# Calculated outward shift of the neighbours and defect formation energy of point defects in crystals that contain aluminium

For 10 point defects in crystals that contain aluminium, the outward shift of the neighbours and defect formation energy were calculated with PBE using GPAW 26.7.0 and are given below.

| crystal | crystal structure | defect | mean outward shift of neighbours (Å) | defect formation energy (eV) |
|---|---|---|---|---|
| Al2Ru | I4/mmm | Ru-on-Al antisite, cell of 27 atoms | -0.009 | 3.685 |
| AlGa4As5 | Cm | As vacancy (site 5 of 5), cell of 29 atoms | -0.227 | 3.330 |
| AlSb | zinc blende | Al vacancy, cell of 31 atoms | -0.204 | 2.388 |
| AlBAs2 | P-4m2 | As-on-Al antisite, cell of 32 atoms | 0.126 | 2.272 |
| AlB2P3 | P3m1 | P-on-B antisite (site 2 of 2), cell of 24 atoms | 0.215 | 2.105 |
| YAlSi | Cmcm | Si vacancy, cell of 35 atoms | -0.015 | 1.474 |
| AlGaS3 | C2/m | Ga-on-Al antisite, cell of 30 atoms | 0.038 | 1.278 |
| LaAlRu | Imma | Al-on-Ru antisite, +2.25% biaxial strain in the (001) plane, cell of 24 atoms | 0.073 | 0.560 |
| AlGaInAs3 | Imm2 | Ga-on-In antisite, cell of 30 atoms | -0.125 | -0.228 |
| AlGa4In3As8 | Pm | Al-on-Ga antisite (site 4 of 4), cell of 32 atoms | -0.014 | -0.266 |

The outward shift of the neighbours shows no clear dependence on the defect formation energy among these crystals. With 0.215 Å, the outward shift of the neighbours of the P-on-B antisite in AlB2P3 is the largest in the table. That of the As vacancy in AlGa4As5, -0.227 Å, is the smallest. Only neutral defects are considered, and the exchange of atoms is taken to be with the pure elements.